## Single layers that contain tellurium: electron affinity, ionisation energy and band gap

The values in the table are computed ones: the electron affinity, ionisation energy and band gap of 11 single layers that contain tellurium, from HSE03 runs in VASP. We did not relax the structures with the same method. They had been relaxed with PBE before these calculations.

```
crystal     electron affinity (eV)  ionisation energy (eV)  band gap (eV)
Mo2TeS3                      3.885                     5.7            1.8
In2TeSe                      3.651                     5.5            1.9
BiSbTe3                      4.460                     5.5            1.0
GaBi2SbTe6                   4.709                     5.3            0.6
Sb2Te3                       4.161                     5.2            1.0
SbAsTe2Se                    4.254                     5.2            0.9
Hf2TeSeS2                    4.755                     5.2            0.4
MoTe2                        3.746                     5.1            1.4
WTe2                         3.574                     4.9            1.4
Ge2TeSe                      3.298                     4.5            1.2
GeTe                         3.310                     4.4            1.0
```

If you compare two crystals from the table, the one with the larger electron affinity usually has the smaller band gap. The tendency does not hold for Mo2TeS3 and GeTe. The electron affinity of Mo2TeS3 is larger, 3.885 eV compared with 3.310 eV, but its band gap, 1.8 eV, is larger than that of GeTe, 1.0 eV. For the 4 crystals that contain antimony, the band gap averages 0.9 eV, compared with 1.3 eV for all the others. In the band gap column the two ends are In2TeSe and Hf2TeSeS2: In2TeSe has the largest band gap with 1.9 eV, and Hf2TeSeS2 the smallest band gap with 0.4 eV.